Table of density, shear modulus, maximum zone-centre phonon frequency without LO shift and elastic constant C44 for crystals of space group I4/mmm

Here is what I got for 16 crystals of space group I4/mmm. The table lists their density, shear modulus, maximum zone-centre phonon frequency without LO shift and elastic constant C44, all calculated with PBE in CP2K.

```
crystal   density (g/cm³)  shear modulus (GPa)  max. phonon at Γ, no LO shift (cm⁻¹)  C44 (GPa)
Li2PdH4             3.054                   13                               1882.68       4.08
Bi2SeO2             9.001                   27                                422.25      10.45
GaPb4              10.034                    7                                 63.39      13.84
Bi4As              10.001                   14                                 84.08      14.11
SnPb4Te5            7.513                   25                                106.12      15.20
Ba3Sc2S6            3.687                   24                                403.25      17.78
Ge3Se2S             5.126                   38                                168.34      19.15
SrIn2Si2            4.921                   12                                370.24      20.80
SrGa2Pd2            6.982                   15                                211.27      28.03
CoNi2Ge6            7.094                   34                                225.74      35.64
CoIr2Si6            7.691                   37                                384.84      54.35
NbMo2               9.472                   98                                255.63      80.26
WGe2               11.680                  130                                261.01     137.07
NbGe2               7.853                  110                                209.02     139.53
Al2Fe               4.754                  112                                455.18     166.92
TaSi2               8.937                  142                                338.41     184.42
```

The elastic constant C44 and the shear modulus follow each other fairly well: a higher elastic constant C44 mostly means a higher shear modulus, with some exceptions. It doesn't hold for every pair. For SrIn2Si2 I get an elastic constant C44 of 20.80 GPa and a shear modulus of 12 GPa, for Bi2SeO2 an elastic constant C44 of 10.45 GPa and a shear modulus of 27 GPa, so SrIn2Si2 has the higher elastic constant C44 but its shear modulus is lower. TaSi2 has the highest shear modulus in the table at 142 GPa, and GaPb4 has the lowest shear modulus at 7 GPa.